Computed bulk modulus, elastic constant C13 and elastic constant C33 of crystals of space group I4_1/amd

We run PBE calculations in the unnamed plane-wave code on 8 crystals of space group I4_1/amd and collect their bulk modulus, elastic constant C13 and elastic constant C33 in the table below.

| crystal | bulk modulus (GPa) | C13 (GPa) | C33 (GPa) |
|---|---|---|---|
| HfSiO4 | 212.9 | 143.3 | 458.39 |
| TiO2 | 180.8 | 141.3 | 189.95 |
| ZrO2 | 172.5 | 133.9 | 210.12 |
| SnO2 | 139.4 | 104.2 | 188.71 |
| CeSnO4 | 133.9 | 99.3 | 247.12 |
| WPbO4 | 60.5 | 46.1 | 125.99 |
| CaWO4 | 70.3 | 44.4 | 131.43 |
| SrWO4 | 59.3 | 36.0 | 130.44 |

If we compare any two crystals, the one with the higher elastic constant C13 most often has the higher bulk modulus as well. One exception shows up with WPbO4 and CaWO4: WPbO4 has the higher elastic constant C13 (46.1 GPa against 44.4 GPa), and still its bulk modulus is lower, 60.5 GPa against 70.3 GPa. If we split the table, the 3 crystals that contain tungsten average 63.4 GPa in bulk modulus, while the rest average 167.9 GPa.